# Computed net spin moments per atom across crystals of space group Fm-3m

This table collects calculated net spin moments per atom for 10 crystals of space group Fm-3m, obtained with HSE06 in VASP. A prior relaxation with r2SCAN provided the crystal structures for these calculations. The column for mean atomic mass is derived from the formula alone.

| crystal | net moment per atom (μB) | mean atomic mass (u) |
|---|---|---|
| Rb2VF6 | 0.111 | 37 |
| Sr2NiWO6 | 0.200 | 51 |
| Cs2MoBr6 | 0.222 | 93 |
| Tl2MoCl6 | 0.222 | 80 |
| La2AlFeO6 | 0.300 | 46 |
| ZrCoF6 | 0.375 | 33 |
| TiCoF6 | 0.375 | 28 |
| HfCoF6 | 0.375 | 44 |
| La2MnAlSe6 | 0.403 | 83 |
| Ba2NbFeO6 | 0.500 | 52 |

The net spin moment per atom ranges from 0.111 μB for Rb2VF6 to 0.500 μB for Ba2NbFeO6. No clear tendency links the mean atomic mass of these crystals to their net spin moment per atom. With 51 u and 52 u, the mean atomic mass of Sr2NiWO6 and Ba2NbFeO6 is almost equal. Their net spin moment per atom differs clearly, 0.200 μB for Sr2NiWO6 and 0.500 μB for Ba2NbFeO6.